Crystals that contain oxygen: band gaps

The table below lists the band gaps of 8 crystals that contain oxygen, which we calculate with PBEsol in FLEUR. We take the structures from an earlier relaxation with HSE06. Unlike the other values, the mean atomic mass follows directly from the formula.

<table>
<tr><th>crystal</th><th>mean atomic mass (u)</th><th>band gap (eV)</th></tr>
<tr><td>SiO2 (C2/m)</td><td>20.0</td><td>6.000</td></tr>
<tr><td>VCuO3 (R-3)</td><td>32.5</td><td>0.782</td></tr>
<tr><td>BaTiO3 (P4mm)</td><td>46.6</td><td>1.851</td></tr>
<tr><td>Ba2ScRuO6 (Fm-3m)</td><td>51.7</td><td>0.000</td></tr>
<tr><td>Ba2NbGaO6 (P4/mmm)</td><td>53.3</td><td>0.733</td></tr>
<tr><td>BaTi2PbO6 (P4mm)</td><td>53.6</td><td>1.720</td></tr>
<tr><td>Ba2BiSbO6 (R-3)</td><td>70.1</td><td>1.902</td></tr>
<tr><td>Ca8Bi3SbO2 (Amm2)</td><td>78.7</td><td>0.829</td></tr>
</table>

At the top of the range for band gap stands SiO2 with 6.000 eV. At the bottom stands Ba2ScRuO6 with 0.000 eV. Across the table, mean atomic mass and band gap vary without a clear pattern between them.